The table below lists Debye temperature and elastic constant C12 for 11 crystals of space group R-3c, all calculated with PBEsol in the unnamed plane-wave code.

<table>
<tr><th>crystal</th><th>elastic Debye temperature (K)</th><th>C12 (GPa)</th></tr>
<tr><td>AlInO3</td><td>529.85</td><td>231.27</td></tr>
<tr><td>TaCuO3</td><td>378.17</td><td>204.02</td></tr>
<tr><td>Ga2O3</td><td>603.42</td><td>176.45</td></tr>
<tr><td>Sc2O3</td><td>680.32</td><td>160.98</td></tr>
<tr><td>Zr3C2</td><td>479.24</td><td>158.70</td></tr>
<tr><td>Lu2O3</td><td>380.52</td><td>142.84</td></tr>
<tr><td>Y2O3</td><td>481.48</td><td>136.89</td></tr>
<tr><td>Zr3O2</td><td>534.35</td><td>92.94</td></tr>
<tr><td>LiBiO3</td><td>430.94</td><td>75.08</td></tr>
<tr><td>NbAl5</td><td>612.82</td><td>51.84</td></tr>
<tr><td>Cs6BrCl3O</td><td>124.82</td><td>7.77</td></tr>
</table>

Of all entries, Sc2O3 shows the highest Debye temperature, 680.32 K, and Cs6BrCl3O the lowest, 124.82 K. There's no obvious connection between elastic constant C12 and Debye temperature in these numbers.